What follows is a table of 11 point defects in crystals that contain zinc with their distance to the site's neighbours and change in volume per atom. None of the values is measured. All were calculated at the CHGNet 0.3.0 level using the chgnet package.

```json
[
  {"crystal": "Mg2Zn3S5", "crystal structure": "R3m", "defect": "N-doped, cell of 30 atoms", "mean distance to neighbours (Å)": 2.029, "change in volume (%)": -3.07},
  {"crystal": "MgZnAl4O8", "crystal structure": "F-43m", "defect": "Cd-doped, cell of 28 atoms", "mean distance to neighbours (Å)": 2.220, "change in volume (%)": 5.04},
  {"crystal": "LaZn", "crystal structure": "CsCl type", "defect": "Gd-doped, cell of 32 atoms", "mean distance to neighbours (Å)": 3.157, "change in volume (%)": -0.61},
  {"crystal": "ZnSiN2", "crystal structure": "R3m", "defect": "Cu-doped, −1% biaxial strain in the (0001) plane, cell of 28 atoms", "mean distance to neighbours (Å)": 1.998, "change in volume (%)": -0.13},
  {"crystal": "ZnAg2SnS4", "crystal structure": "Pmn2_1", "defect": "As-doped, cell of 32 atoms", "mean distance to neighbours (Å)": 2.522, "change in volume (%)": 0.39},
  {"crystal": "ZnIr2Si2", "crystal structure": "P-3m1", "defect": "25% Ge", "mean distance to neighbours (Å)": 2.515, "change in volume (%)": 1.82},
  {"crystal": "ZnAu3", "crystal structure": "Cmce", "defect": "8.33% In", "mean distance to neighbours (Å)": 2.986, "change in volume (%)": 2.89},
  {"crystal": "ZnAgPt2", "crystal structure": "P4/mmm", "defect": "Li-doped, cell of 32 atoms", "mean distance to neighbours (Å)": 2.752, "change in volume (%)": -0.98},
  {"crystal": "ZnCO3", "crystal structure": "R-3c", "defect": "Sb-doped, cell of 30 atoms", "mean distance to neighbours (Å)": 2.346, "change in volume (%)": 4.94},
  {"crystal": "Zn5HgTeS5", "crystal structure": "P3m1", "defect": "Cd-doped, cell of 36 atoms", "mean distance to neighbours (Å)": 2.518, "change in volume (%)": 1.39},
  {"crystal": "ZnSe", "crystal structure": "wurtzite", "defect": "12.5% Fe, +2% biaxial strain in the (0001) plane", "mean distance to neighbours (Å)": 2.541, "change in volume (%)": 0.26}
]
```

No crystal in the table exceeds Cd-doped MgZnAl4O8 in change in volume per atom, which reaches 5.04 % there, and none falls below N-doped Mg2Zn3S5, at -3.07 %. Knowing the distance to the site's neighbours of a crystal in this table tells us little about its change in volume per atom.